For 12 crystals that contain silicon, the minimum direct gaps given here were calculated with WC, using FLEUR MaX-R8.1. All structures used here had first been relaxed with PBE. The mean atomic mass is taken from the formula of each crystal, not from the calculations.

```json
[
  {"crystal": "SiPbC2", "structure": "P3m1", "minimum direct gap (eV)": 0.6, "mean atomic mass (u)": 64.83},
  {"crystal": "MgSiSb2", "structure": "I-42d", "minimum direct gap (eV)": 0.8, "mean atomic mass (u)": 73.98},
  {"crystal": "ZrSi5C6", "structure": "P3m1", "minimum direct gap (eV)": 0.7, "mean atomic mass (u)": 25.31},
  {"crystal": "Si5Ge", "structure": "P3m1", "minimum direct gap (eV)": 1.3, "mean atomic mass (u)": 35.51},
  {"crystal": "SiGeSn2O8", "structure": "Cmm2", "minimum direct gap (eV)": 1.1, "mean atomic mass (u)": 38.84},
  {"crystal": "ZrSiC2", "structure": "P3m1", "minimum direct gap (eV)": 1.2, "mean atomic mass (u)": 35.83},
  {"crystal": "MgSiN2", "structure": "P3m1", "minimum direct gap (eV)": 1.5, "mean atomic mass (u)": 20.10},
  {"crystal": "SiO2", "structure": "Fd-3m", "minimum direct gap (eV)": 5.5, "mean atomic mass (u)": 20.03},
  {"crystal": "Si2PbC3", "structure": "Imm2", "minimum direct gap (eV)": 0.7, "mean atomic mass (u)": 49.90},
  {"crystal": "Si2SnC3", "structure": "P3m1", "minimum direct gap (eV)": 2.4, "mean atomic mass (u)": 35.15},
  {"crystal": "SiGe", "structure": "wurtzite", "minimum direct gap (eV)": 0.3, "mean atomic mass (u)": 50.36},
  {"crystal": "Si4SnC5", "structure": "P3m1", "minimum direct gap (eV)": 2.2, "mean atomic mass (u)": 29.11}
]
```

At 5.5 eV, the minimum direct gap of SiO2 is the largest listed here. The smallest value, 0.3 eV, is that of SiGe. The mean atomic mass and the minimum direct gap tend to move in opposite directions: a higher mean atomic mass usually comes with a smaller minimum direct gap. For ZrSiC2 (mean atomic mass 35.83 u, minimum direct gap 1.2 eV) and ZrSi5C6 (mean atomic mass 25.31 u, minimum direct gap 0.7 eV), the tendency fails: the higher mean atomic mass belongs to ZrSiC2, yet its minimum direct gap is larger. MgSiSb2 and SiGe form a further exception. The mean atomic mass of MgSiSb2 is higher (73.98 u versus 50.36 u), while its minimum direct gap (0.8 eV) is larger than that of SiGe (0.3 eV). With mean atomic masses of 20.10 u and 20.03 u, MgSiN2 and SiO2 are almost alike in this respect, yet their minimum direct gaps of 1.5 eV and 5.5 eV are clearly apart.